Listed are 8 crystals that contain oxygen together with their band gaps. The numbers come from calculations with rev-vdW-DF2, run in Quantum ESPRESSO 7.5. The mean atomic mass column is derived from the formula and is not a computed property.

```
crystal           band gap (eV)  mean atomic mass (u)
ZnO (P4/mmm)              0.000                  40.7
GeSnO4 (P-3m1)            1.707                  42.6
GaInO2 (P4mm)             0.000                  54.1
CdGeO2 (P4mm)             0.768                  54.3
Zn2CdPbO4 (P4mm)          0.000                  64.3
AuO2 (Fmmm)               0.000                  76.3
SnPbO2 (Pmma)             0.567                  89.5
PbO (Cmce)                1.669                 111.6
```

Knowing the mean atomic mass of a crystal here tells you little about its band gap, because the two do not track each other in any clear way. Although the mean atomic mass of GaInO2 (54.1 u) nearly matches that of CdGeO2 (54.3 u), the band gap of GaInO2 is 0.000 eV, well away from the 0.768 eV of CdGeO2.